Crystals with the bcc structure: elastic constant C44, lattice parameter a and density of states near the Fermi level

The table lists elastic constant C44, lattice parameter a and density of states near the Fermi level for 8 crystals with the bcc structure, calculated with PBE in ABINIT 10.8.3.

```
crystal  C44 (GPa)   a (Å)  DOS within 0.2 eV of the Fermi level (states/eV per atom)
W            143.4  3.1833                                                        0.4
Mo           102.5  3.1626                                                        0.6
Ta            76.9  3.3190                                                        1.3
Au            55.9  3.3018                                                        0.3
Ag            52.8  3.3028                                                        0.3
Ba            10.1  5.0367                                                        1.3
Na             6.2  4.2031                                                        0.5
K              2.7  5.2862                                                        0.7
```

Where the elastic constant C44 is higher, the lattice parameter a is usually smaller. The trend breaks for W and Mo. Although the elastic constant C44 of W is higher, at 143.4 GPa against 102.5 GPa, its lattice parameter a of 3.1833 Å is larger than the 3.1626 Å of Mo.